The following table gives the volume per atom and minimum direct gap of 11 crystals of space group Cm. Every value in it was calculated with PBE in the unnamed plane-wave code. The densities I get from PBE are usually slightly too low, because the volumes come out slightly larger than measured.

```
crystal,volume per atom (Å³),minimum direct gap (eV)
Al3Ga2InN6,11.84,1.86
Tl3AsSe2S,31.11,0.94
Ga3InP4,22.21,0.92
Zn3Cd2Te3Se2,29.49,0.61
ScAlIn2N4,14.23,1.14
LaTa2AlS8,24.15,1.02
Si7Ge,20.81,0.90
Al2Ga2InAs2P3,22.93,1.09
Sc2Ga3InN6,11.54,1.27
ZrTi3O8,12.90,2.95
Y2TaSbO8,13.45,3.63
```

Where the volume per atom is larger, the minimum direct gap is mostly smaller. Not every pair fits. For LaTa2AlS8 and Si7Ge the volume per atom is 24.15 Å³ and 20.81 Å³, the minimum direct gap 1.02 eV and 0.90 eV, so LaTa2AlS8 has the larger minimum direct gap in spite of its larger volume per atom. If we sort the table by volume per atom, Sc2Ga3InN6 comes at one end with 11.54 Å³ and Tl3AsSe2S at the other with 31.11 Å³. Among the 3 crystals that contain nitrogen, the volume per atom averages 12.54 Å³. Among the others it averages 22.13 Å³.